# Table of films with (010) faces with their surface energy and mean nearest-neighbour distance

Calculations with PET-MAD-S 1.6, run in UPET, provide the surface energy and mean nearest-neighbour distance of the 11 films with (010) faces in the table below.

| crystal | crystal structure | film | surface energy (J/m²) | mean nearest-neighbour distance (Å) |
|---|---|---|---|---|
| LaSeBr(010) | Pnma | 4.5 Å | 0.186 | 2.95 |
| TiO2(010) | Pnma | 5.5 Å | 0.457 | 1.81 |
| ZnCd2SeS2(010) | Imm2 | 12.1 Å | 0.469 | 2.40 |
| GaIn2SbAs2(010) | Imm2 | 6.4 Å | 0.630 | 2.57 |
| Al3GaSb3P(010) | Cm | 8.5 Å | 0.632 | 2.50 |
| CuF2(010) | P2_1/c | 4.6 Å | 0.867 | 1.85 |
| Zn3CdS4(010) | Amm2 | 14.0 Å | 1.433 | 2.27 |
| ZrTiSi4(010) | Pmmn | 7.2 Å | 1.743 | 2.49 |
| InAlN2(010) | Pna2_1 | 16.6 Å | 1.889 | 1.93 |
| TiMo(010) | Cmmm | 11.7 Å | 2.381 | 2.67 |
| ZrHf2WC4(010) | C2/m | 6.4 Å | 3.232 | 2.11 |

The surface energy ranges from 0.186 J/m² for LaSeBr(010) to 3.232 J/m² for ZrHf2WC4(010). We find no clear pattern between the mean nearest-neighbour distance and the surface energy in these crystals.